**Crystals of two elements: elastic constant C33 and minimum direct gap**

For 6 crystals of two elements I computed the elastic constant C33 and minimum direct gap using PBE+D4 as implemented in VASP 6.6.1. The values are collected below.

```
crystal,structure,C33 (GPa),minimum direct gap (eV)
MgI2,CdI2 type,21.98,3.741
AlAs,wurtzite,151.76,1.796
MgBr2,CdI2 type,21.13,4.382
MgCl2,CdI2 type,19.60,5.571
GaAs,wurtzite,156.04,0.476
ZnO,wurtzite,202.39,0.753
```

In this set the elastic constant C33 is lowest for MgCl2 (19.60 GPa) and highest for ZnO (202.39 GPa). On the whole, the minimum direct gap is smaller where the elastic constant C33 is higher. An exception I find is ZnO, whose elastic constant C33 (202.39 GPa) is higher than that of GaAs (156.04 GPa) while its minimum direct gap (0.753 eV) is larger than that of GaAs (0.476 eV). I find the elastic constant C33 increasing at every step of the series MgCl2 19.60 GPa, MgBr2 21.13 GPa, MgI2 21.98 GPa. For the 3 entries that contain magnesium, the mean elastic constant C33 comes to 20.90 GPa, compared with 170.06 GPa for all others.